Maximum shift of a host atom and outward shift of the neighbours for a set of germanium vacancies

The following table collects the calculated maximum shift of a host atom and outward shift of the neighbours of 11 germanium vacancies. The calculations were carried out in Quantum ESPRESSO 7.5 at the PBEsol level.

| crystal | crystal structure | defect | max. shift of a host atom (Å) | mean outward shift of neighbours (Å) |
|---|---|---|---|---|
| SrGe2PbO6 | P4/mmm | Ge vacancy, cell of 29 atoms | 0.88 | 0.2 |
| Si3Ge3C2 | P3m1 | Ge vacancy (next to 1 C), cell of 31 atoms | 0.49 | 0.2 |
| SiGeO4 | Pmmm | Ge vacancy (site 1 of 2), cell of 35 atoms | 0.10 | 0.1 |
| Ti2Pt2SiGe | R3m | Ge vacancy, cell of 23 atoms | 0.06 | 0.0 |
| Si4GeC3 | Pmm2 | Ge vacancy, cell of 31 atoms | 0.37 | -0.2 |
| Si2Ge | P-3m1 | Ge vacancy, +1% biaxial strain in the (0001) plane, cell of 23 atoms | 0.44 | -0.2 |
| Mg2Ge | antifluorite | Ge vacancy, cell of 23 atoms | 0.05 | 0.0 |
| Si4Ge3C | P-43m | Ge vacancy, cell of 31 atoms | 0.50 | -0.4 |
| GeC3 | P-4m2 | Ge vacancy, cell of 31 atoms | 0.43 | -0.2 |
| GeO2 | P4_2/mnm | Ge vacancy, cell of 23 atoms | 0.10 | 0.1 |
| HfNiGe | half-Heusler | Ge vacancy, cell of 23 atoms | 0.07 | 0.1 |

For the crystals in the table, the maximum shift of a host atom does not follow the outward shift of the neighbours in any evident way. Of all crystals listed, the Ge vacancy in SrGe2PbO6 has the largest maximum shift of a host atom (0.88 Å) and the Ge vacancy in Mg2Ge the smallest (0.05 Å).